Listed below are 17 crystals of space group R3m with their Young's modulus, volume per atom, elastic constant C33 and formation energy. These are calculated values, obtained with PET-MAD-S 1.6 in UPET.

| crystal | Young's modulus (GPa) | volume per atom (Å³) | C33 (GPa) | formation energy (eV/atom) |
|---|---|---|---|---|
| Si4GeSnN8 | 494.9 | 9.30 | 609.1 | -0.637 |
| ZrSi4GeN8 | 438.3 | 9.49 | 518.3 | -0.855 |
| YSc3AlN5 | 342.6 | 11.30 | 427.2 | -1.939 |
| Si5Ge2C3 | 196.0 | 13.86 | 324.2 | 0.248 |
| Si3Ge4Pb | 91.5 | 23.76 | 132.0 | 0.136 |
| Al7Sb5As2 | 76.8 | 27.60 | 112.3 | -0.330 |
| Ga4InSb4As | 69.9 | 28.87 | 101.8 | -0.237 |
| CdSiAs2 | 60.6 | 24.96 | 114.7 | -0.030 |
| CdZnS2 | 58.7 | 22.36 | 118.6 | -0.894 |
| Zn5Cd2Te7 | 52.3 | 30.34 | 86.7 | -0.572 |
| SrLi4TeC | 51.2 | 18.05 | 77.1 | -0.304 |
| HfZnP2 | 49.5 | 22.54 | 104.3 | -0.549 |
| Na2Hf3Cl8 | 45.5 | 23.25 | 52.5 | -1.739 |
| AgAuSn | 43.3 | 20.40 | 136.2 | 0.087 |
| Mg2ZnHgTe4 | 38.9 | 32.83 | 69.3 | -0.730 |
| Ge2BiSb3Te8 | 38.6 | 30.32 | 58.0 | 0.028 |
| SiSn3C | 34.8 | 23.26 | 70.1 | 0.590 |

The highest Young's modulus belongs to Si4GeSnN8 (494.9 GPa), and the lowest Young's modulus to SiSn3C (34.8 GPa). The elastic constant C33 and the Young's modulus tend to rise together: crystals with a higher elastic constant C33 mostly show a higher Young's modulus.

This does not hold for AgAuSn and Ga4InSb4As. The elastic constant C33 of AgAuSn is higher, at 136.2 GPa against 101.8 GPa, but its Young's modulus is lower, at 43.3 GPa against 69.9 GPa. The mean Young's modulus is 425.3 GPa for the 3 crystals that contain nitrogen, against 64.8 GPa for the rest.